This table collects calculated values of elastic constant C33 and volume per atom for 16 crystals that contain nitrogen. The calculations used MACE-MPA-0 as implemented in MACE.

```
crystal	structure	C33 (GPa)	volume per atom (Å³)
W2MoN3	R32	975.0	9.847
ZrHf2CN2	I4mm	518.2	12.036
Zr2Hf2CN3	P-3m1	503.2	12.260
ZrNbCN	P4/mmm	484.5	11.764
LuTiN2	P4/mmm	462.9	11.453
Sc4BN5	R-3m	439.6	10.443
Zn2Co6BN	P4/mmm	352.3	10.700
ScIn2N3	P-3m1	319.3	12.500
Sc5PN4	R-3m	314.6	12.697
V6PN2	P-31m	306.7	11.783
Al5P3N2	R3m	245.0	16.428
Hf2Ti2CN	I-4m2	217.9	14.416
RbTiCuN2	P-4m2	92.2	17.130
In2PN	P-4m2	91.9	20.456
CaAsCN	R3m	83.7	21.422
RbScFeN2	P-4m2	69.4	19.694
```

Where the elastic constant C33 is higher, the volume per atom is usually smaller. ZrHf2CN2 and Sc4BN5 form an exception. The elastic constant C33 of ZrHf2CN2 (518.2 GPa) is higher than that of Sc4BN5 (439.6 GPa). Even so, the volume per atom of ZrHf2CN2 (12.036 Å³) is larger than that of Sc4BN5 (10.443 Å³). Among these crystals, W2MoN3 reaches the highest elastic constant C33. The crystal with the lowest elastic constant C33 is RbScFeN2.